# Data for crystals of space group Imm2 that contain phosphorus: calculated band gaps

We calculated the band gaps of 11 crystals of space group Imm2 that contain phosphorus with PBE. The calculations were run in CP2K, and the results are collected in the table below. All structures were first relaxed with PBEsol. Only then were the listed properties calculated, with a different method. The mean atomic mass listed here follows from the formula alone and is not an output of the calculations.

| crystal | band gap (eV) | mean atomic mass (u) |
|---|---|---|
| TaNbAsP | 0.00 | 94.94 |
| GaIn4As4P | 0.00 | 85.97 |
| TaNbP2 | 0.00 | 83.95 |
| In5As2P3 | 0.16 | 81.69 |
| Al2In5As6P | 0.31 | 79.18 |
| AlIn2SbP2 | 0.35 | 73.39 |
| In5P3N2 | 0.00 | 69.50 |
| Nb6AsP5 | 0.00 | 65.60 |
| Ga3As2P | 0.87 | 65.00 |
| Ga5As2P3 | 1.15 | 59.14 |
| Al5As2P3 | 1.34 | 37.77 |

- Broadly, the band gap moves against the mean atomic mass: a higher mean atomic mass mostly goes with a smaller band gap.
- In5As2P3 and In5P3N2 show an exception. The mean atomic mass is higher for In5As2P3 (81.69 u, against 69.50 u for In5P3N2), yet the band gap of In5As2P3 is larger: 0.16 eV against 0.00 eV.
- Al2In5As6P and Nb6AsP5 likewise go against the tendency. Of the two, Al2In5As6P has the higher mean atomic mass (79.18 u, compared with 65.60 u for Nb6AsP5), and still its band gap of 0.31 eV is larger than the 0.00 eV of Nb6AsP5.